**Point defects in crystals that contain antimony: gap between filled and empty levels and maximum atomic spin moment**

This page collects calculated gap between filled and empty levels and maximum atomic spin moment for 8 point defects in crystals that contain antimony. The calculations used PBEsol as implemented in the unnamed plane-wave code.

```
crystal,crystal structure,defect,gap between filled and empty levels (eV),max. spin moment of an atom (μB)
CsMnSb,P4/nmm,"Mn interstitial, cell of 25 atoms",0.000,3.818
GaAlSb2,I-42d,"Ti-doped, cell of 40 atoms",0.000,0.804
HfTiCo2Sb2,R3m,"Co-on-Hf antisite, cell of 24 atoms",0.000,2.216
PbSb2S3O3,Cm,"Sb vacancy, cell of 26 atoms",0.116,0.217
BiSb3Br4O4,–,"Sn-doped, sheet, cell of 24 atoms",0.152,0.154
CdSbS2Br,C2/m,25% Si,0.208,0.203
SrSb2O6,P-31m,"Sb vacancy, cell of 26 atoms",0.265,0.607
ScSbO4,I-4,6.25% F,0.675,0.201
```

CdSbS2Br with 25% Si and ScSbO4 with 6.25% F are almost equal in maximum atomic spin moment, 0.203 μB and 0.201 μB, while the gap between filled and empty levels is 0.208 eV for CdSbS2Br with 25% Si and 0.675 eV for ScSbO4 with 6.25% F. There is a general tendency for the gap between filled and empty levels to be smaller in crystals where the maximum atomic spin moment is larger. Compare the Sb vacancy in SrSb2O6 and Sn-doped BiSb3Br4O4: the maximum atomic spin moment of the Sb vacancy in SrSb2O6 is larger (0.607 μB against 0.154 μB), while its gap between filled and empty levels of 0.265 eV is larger than the 0.152 eV of Sn-doped BiSb3Br4O4.